## Calculated maximum gap near the Fermi level and change in volume per atom for point defects in crystals that contain germanium

This table covers 17 point defects in crystals that contain germanium. For each, the maximum gap near the Fermi level and change in volume per atom were computed with r2SCAN. The unnamed code was used.

```
crystal      crystal structure                      defect  max. gap near the Fermi level (eV)  change in volume (%)
Sc2Ge2O7                  C2/m   B-doped, cell of 33 atoms                                 3.5                -3.164
CdGeP2                   I-42d  Si-doped, cell of 40 atoms                                 1.3                -0.549
Ge                     diamond  Nb-doped, cell of 32 atoms                                 0.3                 1.236
ZnGeO3                    Pnma  Si-doped, cell of 40 atoms                                 2.9                -1.365
ZnCu2GeS4               Pmn2_1   P-doped, cell of 32 atoms                                 0.8                 0.200
BaGeB2O6                   R-3                    12.5% Al                                 4.7                 2.171
ZnGeP2                   I-42d  Ag-doped, cell of 40 atoms                                 1.3                 0.561
Sc2GeTe2Se2               Imm2                      25% As                                 0.3                 0.409
GeNi2O4                 spinel  Al-doped, cell of 28 atoms                                 1.8                -0.295
Mg2Ge             antifluorite  Al-doped, cell of 48 atoms                                 0.4                -0.690
MgGeAs2                  I-42d  Ta-doped, cell of 32 atoms                                 0.6                 0.903
CdCu2GeSe4               I-42m   P-doped, cell of 32 atoms                                 0.2                -0.896
SiGe5N8                     Pm  Ce-doped, cell of 28 atoms                                 1.7                 5.251
Si2Ge3SnN8                  Pm   S-doped, cell of 28 atoms                                 2.2                 4.478
GeN2                      Pa-3                     12.5% F                                 2.3                 3.980
MgSc2GeO6               P2_1/c   N-doped, cell of 40 atoms                                 2.7                 0.835
GeSn3O8                   C2/m  Sb-doped, cell of 48 atoms                                 1.5                 0.960
```

For these crystals, the maximum gap near the Fermi level cannot be told from the change in volume per atom. No clear relation is found. At the top of the range in change in volume per atom stands Ce-doped SiGe5N8, with 5.251 %. At the bottom stands B-doped Sc2Ge2O7, with -3.164 %. A mean change in volume per atom of 4.570 % is obtained for the 3 crystals that contain nitrogen. The remaining crystals give 0.023 %.